Computed band gap, minimum optical phonon frequency and maximum zone-centre phonon frequency without LO shift for crystals of space group P-4m2 that contain carbon

We consider 6 crystals of space group P-4m2 that contain carbon. Their band gap, minimum optical phonon frequency and maximum zone-centre phonon frequency without LO shift were calculated at the LDA level with GPAW and are listed in the table.

| crystal | band gap (eV) | min. optical phonon at Γ (cm⁻¹) | max. phonon at Γ, no LO shift (cm⁻¹) |
|---|---|---|---|
| Ge3C | 0.000 | 99 | 570 |
| NbSiC2 | 0.000 | 194 | 709 |
| SiSnC2 | 1.115 | 237 | 723 |
| HfSiC2 | 0.000 | 215 | 759 |
| TiSiC2 | 0.300 | 259 | 775 |
| GeSiC2 | 1.436 | 286 | 799 |

The band gap and the minimum optical phonon frequency broadly rise together: a larger band gap usually goes with a higher minimum optical phonon frequency. Compared with TiSiC2, SiSnC2 has a larger band gap (1.115 eV versus 0.300 eV) but a minimum optical phonon frequency that is lower (237 cm⁻¹ versus 259 cm⁻¹), contrary to the general tendency.